Calculations with r2SCAN+rVV10+SOC, run in the unnamed code, provide the density and volume per atom of the 6 crystals of space group R3m that contain selenium below. Unlike the other columns, the mean atomic mass follows directly from the formula, not from the calculations.

```
crystal    mean atomic mass (u)  density (g/cm³)  volume per atom (Å³)
Cd2TeSe                   107.8             5.70                31.401
Zn4PbSe5                   86.4             5.75                24.929
ZnPbTeSe                  119.8             6.28                31.669
InSbTe2Se                 114.2             6.29                30.154
MoSe2                      84.6             6.81                20.644
InBiTe2Se                 131.6             7.05                30.988
```

In most pairs of crystals, the one with the larger volume per atom also has the higher mean atomic mass. One exception involves Cd2TeSe and InSbTe2Se. The volume per atom of Cd2TeSe (31.401 Å³) exceeds that of InSbTe2Se (30.154 Å³), while its mean atomic mass (107.8 u) is lower than that of InSbTe2Se (114.2 u). Compare Cd2TeSe and InBiTe2Se. Their volumes per atom almost agree, 31.401 Å³ against 30.988 Å³, but their mean atomic masses differ clearly, 107.8 u against 131.6 u. Of all entries, ZnPbTeSe has the largest volume per atom (31.669 Å³) and MoSe2 the smallest volume per atom (20.644 Å³).